## Crystals of space group P4/mmm and their calculated elastic constant C33 and volume per atom

For 17 crystals of space group P4/mmm, the table gives the elastic constant C33 and volume per atom. These are calculated values, obtained with PET-MAD-S 1.6 in UPET.

```
crystal     C33 (GPa)  volume per atom (Å³)
NbMoN2         573.89                  10.5
ScBN2          364.60                   9.4
TiNbSi2        336.60                  16.5
Al2PtRu        295.12                  13.7
YSc2P3         218.61                  20.3
Hf2SeSCl4      198.42                  31.3
Cu2ClF         162.01                  13.9
K2ZrWS6        160.69                  23.3
TiVZn6         147.49                  14.0
GeSnTeSe       113.96                  27.3
Ba3ZnP2S        92.37                  33.4
LiAgCl2         64.47                  20.0
NaBr2Cl         59.45                  32.7
K2ClF           55.24                  26.1
NaSnHBr2        54.56                  27.2
Cs2SnPbCl6      51.81                  35.5
Rb5ICl4         35.59                  37.9
```

The elastic constant C33 and the volume per atom tend to move in opposite directions: crystals with a higher elastic constant C33 usually have a smaller volume per atom. One exception: Hf2SeSCl4 has a higher elastic constant C33 than LiAgCl2 (198.42 GPa against 64.47 GPa), while its volume per atom is larger (31.3 Å³ against 20.0 Å³). A further exception is found for Ba3ZnP2S and NaSnHBr2. The elastic constant C33 of Ba3ZnP2S is higher (92.37 GPa against 54.56 GPa), but its volume per atom of 33.4 Å³ is larger than the 27.2 Å³ of NaSnHBr2.